The following table gathers 10 fluorine-doped crystals, together with their change in volume per atom, distance to the site's neighbours and maximum gap near the Fermi level as calculated at the PBE level in the unnamed code.

| crystal | crystal structure | defect | change in volume (%) | mean distance to neighbours (Å) | max. gap near the Fermi level (eV) |
|---|---|---|---|---|---|
| La2O3 | P6/mmm | F-doped, cell of 30 atoms | 0.26 | 2.576 | 1.677 |
| Ba2TiSnO6 | Pmm2 | F-doped, cell of 40 atoms | 0.70 | 2.253 | 1.612 |
| Ba2HfTiO6 | Amm2 | F-doped, cell of 40 atoms | -0.43 | 2.252 | 2.462 |
| TaNO | P2_1/c | F-doped, cell of 24 atoms | 0.62 | 2.201 | 1.910 |
| MgGeSnO5 | Amm2 | F-doped, cell of 48 atoms | 1.74 | 2.201 | 1.599 |
| MgZn3O4 | I222 | F-doped, −1.5% biaxial strain in the (100) plane, cell of 32 atoms | 1.64 | 2.185 | 1.149 |
| TaNbO5 | P2_1/m | F-doped, cell of 28 atoms | 0.15 | 2.103 | 1.819 |
| Ga2O3 | C2/m | F-doped, cell of 30 atoms | 2.97 | 2.099 | 1.676 |
| SiGeO4 | Cmmm | F-doped, cell of 24 atoms | 3.96 | 2.031 | 1.842 |
| SiO2 | rutile | F-doped, +1% biaxial strain in the (001) plane, cell of 24 atoms | 2.45 | 1.969 | 4.086 |

If you plot the change in volume per atom against the distance to the site's neighbours, most points follow a falling trend, so a larger distance to the site's neighbours usually means a smaller change in volume per atom. Contrary to this tendency, F-doped Ba2TiSnO6 has a larger distance to the site's neighbours than F-doped TaNbO5 (2.253 Å against 2.103 Å), while its change in volume per atom is larger (0.70 % against 0.15 %). The change in volume per atom is largest for F-doped SiGeO4, at 3.96 %, and smallest for F-doped Ba2HfTiO6, at -0.43 %.